# Calculated gap between filled and empty levels and maximum atomic spin moment of point defects in crystals that contain tantalum

Listed below are gap between filled and empty levels and maximum atomic spin moment of 11 point defects in crystals that contain tantalum. Every value was calculated with HSE06 using VASP. The crystal structures were relaxed beforehand with another method, r2SCAN.

\begin{tabular}{lrrrr}
\hline
crystal & crystal structure & defect & gap between filled and empty levels (eV) & max. spin moment of an atom (μB) \\
\hline
LaTaO4 & P2\_1/c & W-doped, cell of 24 atoms & 1.1 & 0.728 \\
LuScTa2O8 & P2 & Mo-doped, cell of 24 atoms & 2.2 & 0.862 \\
Ba3MgTaNbO9 & P3m1 & Ba vacancy (site 1 of 3), cell of 29 atoms & 0.0 & 0.537 \\
LiTaO3 & R3c & In-doped, cell of 40 atoms & 1.1 & 0.500 \\
Ta3N5 & Cmcm & Ru-doped, cell of 48 atoms & 1.4 & 1.980 \\
Ta2O5 & Pmmn & 25\% Al & 0.0 & 0.853 \\
Ba2TaBiO6 & R-3 & Ta-on-Bi antisite, cell of 40 atoms & 0.4 & 1.199 \\
TaVO5 & P2\_1/m & 10\% N & 0.0 & 0.524 \\
TaInO4 & P2/c & Ge-doped, cell of 24 atoms & 0.6 & 0.369 \\
SrTa2O6 & P4/mmm & Ta vacancy, cell of 35 atoms & 2.7 & 0.355 \\
KTaO3 & cubic perovskite & 16.7\% N & 0.0 & 0.613 \\
\hline
\end{tabular}

A clear contrast appears between Mo-doped LuScTa2O8 and Ta2O5 with 25% Al: nearly equal in maximum atomic spin moment (0.862 μB, 0.853 μB), they differ in gap between filled and empty levels (2.2 eV, 0.0 eV). Comparing the maximum atomic spin moment with the gap between filled and empty levels row by row gives no clear pattern.